**Volume per atom, formation energy and band gap for a set of crystals of space group R-3m that contain chlorine**

The following table contains the volume per atom, formation energy and band gap of 9 crystals of space group R-3m that contain chlorine. All values are calculated, using rev-vdW-DF2 in Quantum ESPRESSO 7.5.

\begin{tabular}{lrrr}
\hline
crystal & volume per atom (Å³) & formation energy (eV/atom) & band gap (eV) \\
\hline
MgCl2 & 22.4 & -2.07 & 5.338 \\
CaCl2 & 27.4 & -2.61 & 5.098 \\
BaSnCl4 & 29.9 & -1.96 & 3.629 \\
SnPbCl4 & 30.4 & -1.20 & 2.268 \\
CdPtCl6 & 29.2 & -0.78 & 1.619 \\
GePbI2Cl2 & 33.3 & -0.87 & 1.191 \\
PdCl2 & 20.8 & -0.37 & 0.000 \\
PdBrCl & 22.4 & -0.37 & 0.000 \\
YCl & 27.5 & -1.62 & 0.000 \\
\hline
\end{tabular}

A higher formation energy generally goes together with a smaller band gap in this table. Comparing CdPtCl6 with YCl gives a counterexample. The formation energy is higher for CdPtCl6 (-0.78 eV/atom against -1.62 eV/atom), while the band gap is larger (1.619 eV against 0.000 eV).